### Data on point defects in crystals that contain tantalum: density of states near the Fermi level, distance to the site's neighbours and change in volume per atom

The table below lists the density of states near the Fermi level, distance to the site's neighbours and change in volume per atom of 8 point defects in crystals that contain tantalum, calculated with PBE in CP2K.

```
crystal    crystal structure                                             defect  DOS within 0.4 eV of the Fermi level (states/eV per atom)  mean distance to neighbours (Å)  change in volume (%)
ScTaMo4                F-43m                         Hf-doped, cell of 24 atoms                                                      0.568                            3.145                   0.0
TiTaW2                  P2/m                                             25% Bi                                                      0.828                            3.048                   6.7
Sr2TiTaO6             P4/mmm                         Ba-doped, cell of 40 atoms                                                      0.218                            2.875                   0.8
TaWSi4                  C2/m                         Ti-doped, cell of 36 atoms                                                      0.256                            2.659                  -0.3
TaCo2Mo                 Cmmm                                             25% Pd                                                      0.940                            2.717                   4.6
TaMo5                   Cmmm                                              5% Pb                                                      0.601                            2.886                   2.1
Ti2Ta3C5                C2/m                                           11.1% Nb                                                      0.301                            2.226                   0.1
TiTaNb2N4               P3m1  6.25% C, +1.5% biaxial strain in the (0001) plane                                                      0.319                            2.161                  -0.1
```

- Where the density of states near the Fermi level is higher, the change in volume per atom is in most cases larger too.
- This does not hold for TiTaNb2N4 with 6.25% C and Ba-doped Sr2TiTaO6. The density of states near the Fermi level of TiTaNb2N4 with 6.25% C is higher (0.319 states/eV per atom against 0.218 states/eV per atom), while its change in volume per atom is smaller (-0.1 % against 0.8 %).
- Split by whether they contain molybdenum, the crystals give mean values of density of states near the Fermi level of 0.703 states/eV per atom for the 3 that do and 0.384 states/eV per atom for those that do not.